Films with (110) faces: calculated ionisation energy and minimum direct gap

The table lists the ionisation energy and minimum direct gap of 9 films with (110) faces, calculated with PBE+D3 in SIESTA. All calculations start from structures relaxed with PBEsol.

| crystal | crystal structure | film | ionisation energy (eV) | minimum direct gap (eV) |
|---|---|---|---|---|
| CsSrCl3(110) | Cmcm | 4.1 Å | 6.155 | 4.532 |
| SiO2(110) | rutile | 11.9 Å | 7.969 | 3.756 |
| MgZnO2(110) | P4/mmm | 4.2 Å | 4.554 | 2.819 |
| Cs2InAgF6(110) | Fm-3m | 9.6 Å | 5.861 | 2.330 |
| Ag3IBr2(110) | I4/mmm | 8.7 Å | 5.204 | 1.877 |
| NaAgO(110) | I4/mmm | 13.2 Å | 3.814 | 1.534 |
| AlAs(110) | zinc blende | 14.1 Å | 5.225 | 1.385 |
| AlSb(110) | zinc blende | 13.1 Å | 4.662 | 1.254 |
| Rb2Se3(110) | Cmc2_1 | 12.5 Å | 3.615 | 0.983 |

The ionisation energy and the minimum direct gap tend to rise together: a higher ionisation energy usually comes with a larger minimum direct gap. AlAs(110) and MgZnO2(110) run against this tendency. The ionisation energy is 5.225 eV for AlAs(110) and 4.554 eV for MgZnO2(110), but the minimum direct gap of AlAs(110), 1.385 eV, is smaller than that of MgZnO2(110), 2.819 eV.